# Calculated change in volume per atom and distance to the site's neighbours for point defects in crystals that contain lanthanum

We ran SevenNet-l3i5 calculations in SevenNet 0.13.0 for 10 point defects in crystals that contain lanthanum. The table shows the resulting change in volume per atom and distance to the site's neighbours.

| crystal | crystal structure | defect | change in volume (%) | mean distance to neighbours (Å) |
|---|---|---|---|---|
| LaYTa2O8 | P2 | 6.25% Cl | 6.0 | 2.43 |
| LaCuTeO | P4/nmm | 25% Mg | 3.6 | 2.87 |
| LaInO3 | Pnma | 4.17% P | 3.0 | 2.62 |
| LaY2 | P-6m2 | 6.25% Ca | 0.6 | 3.63 |
| LaTe | rock salt | I-doped, cell of 32 atoms | 0.0 | 3.31 |
| LaBr3 | P6_3/m | Se-doped, cell of 24 atoms | −0.1 | 2.97 |
| LaRh3B | Pm-3m | N-doped, cell of 40 atoms | −0.2 | 2.11 |
| La3Al11 | Immm | 4.55% Zn | −0.3 | 2.94 |
| La3Sc | Imm2 | 11.1% Hf | −0.6 | 3.54 |
| LaCeO2 | R-3m | Lu-doped, cell of 28 atoms | −2.0 | 2.33 |

In these crystals, distance to the site's neighbours and change in volume per atom do not appear to be related in any clear way. Averaged over the 4 crystals that contain oxygen, the change in volume per atom is 2.6 %. For the rest it is −0.1 %.